Using LDA in SIESTA, we calculated the Fermi velocities of 10 crystals that contain lead, and the results are collected in the table below. Unlike the other columns, the mean atomic mass was not calculated but simply read off the chemical formula.

| crystal | structure | mean atomic mass (u) | mean Fermi velocity (×10⁵ m/s) |
|---|---|---|---|
| Pb3Sb | Pm | 185.8 | 9.1 |
| GePbBiAs | R3m | 140.9 | 10.6 |
| SnPbSbCl | Amm2 | 120.8 | 7.2 |
| GePbSbAs | R3m | 119.1 | 10.4 |
| Pb2NCl | P-4m2 | 116.0 | 3.4 |
| GeSnPbC | P3m1 | 102.6 | 3.5 |
| GePbAsP | R3m | 96.4 | 9.1 |
| Ge2PbC | P3m1 | 91.1 | 7.1 |
| MgPbSeC | R3m | 80.6 | 2.8 |
| BePbN2 | P-6m2 | 61.1 | 2.2 |

On the whole, crystals with a higher mean atomic mass also have a higher Fermi velocity, though the rule is not strict. One pair that breaks the pattern is Pb2NCl and GePbAsP. Although Pb2NCl has a higher mean atomic mass (116.0 u, compared with 96.4 u for GePbAsP), its Fermi velocity is lower (3.4 ×10⁵ m/s, compared with 9.1 ×10⁵ m/s). GePbBiAs has the highest Fermi velocity in the table, 10.6 ×10⁵ m/s, and BePbN2 the lowest Fermi velocity, 2.2 ×10⁵ m/s. A mean Fermi velocity of 10.0 ×10⁵ m/s for the 3 crystals that contain arsenic compares with 5.0 ×10⁵ m/s for all the others.